The mean nearest-neighbour distances shown here were calculated for 15 crystals that contain silicon with GPAW at the r2SCAN level. The mean atomic mass is not a calculated result. It follows from the chemical formula.

| crystal | structure | mean atomic mass (u) | mean nearest-neighbour distance (Å) |
|---|---|---|---|
| SiGeO4 | P1 | 27.45 | 1.656 |
| Si2GeSnO8 | P3 | 31.29 | 1.683 |
| SnSiO4 | P321 | 35.13 | 1.743 |
| WSiC2 | P3m1 | 58.99 | 1.935 |
| Si11C | Pmm2 | 26.75 | 2.208 |
| TiNi2PtSi4 | Pm | 59.08 | 2.338 |
| Si11Ge | P3m1 | 31.80 | 2.362 |
| NiPt3Si3Ge | Pm | 100.10 | 2.379 |
| Si5Ge7 | Pm | 54.07 | 2.395 |
| NbCoSi | half-Heusler | 59.97 | 2.426 |
| WSiGe2 | P-4m2 | 89.30 | 2.432 |
| Si2GeSn | P-4m2 | 61.88 | 2.477 |
| ZrTi3Si3Ge | Pm | 48.96 | 2.524 |
| Mo2SiGe3 | Pm | 72.98 | 2.567 |
| IrSi | CsCl type | 110.15 | 2.586 |

At 2.586 Å, the mean nearest-neighbour distance of IrSi is the largest in the table. At 1.656 Å, that of SiGeO4 is the smallest. Crystals with larger mean nearest-neighbour distances mostly have higher mean atomic masses as well. The trend does not always hold. ZrTi3Si3Ge has a larger mean nearest-neighbour distance than NiPt3Si3Ge (2.524 Å against 2.379 Å), yet its mean atomic mass is lower: 48.96 u compared with 100.10 u. Mo2SiGe3 and IrSi nearly match in mean nearest-neighbour distance (2.567 Å and 2.586 Å), whereas their mean atomic masses stand clearly apart at 72.98 u and 110.15 u.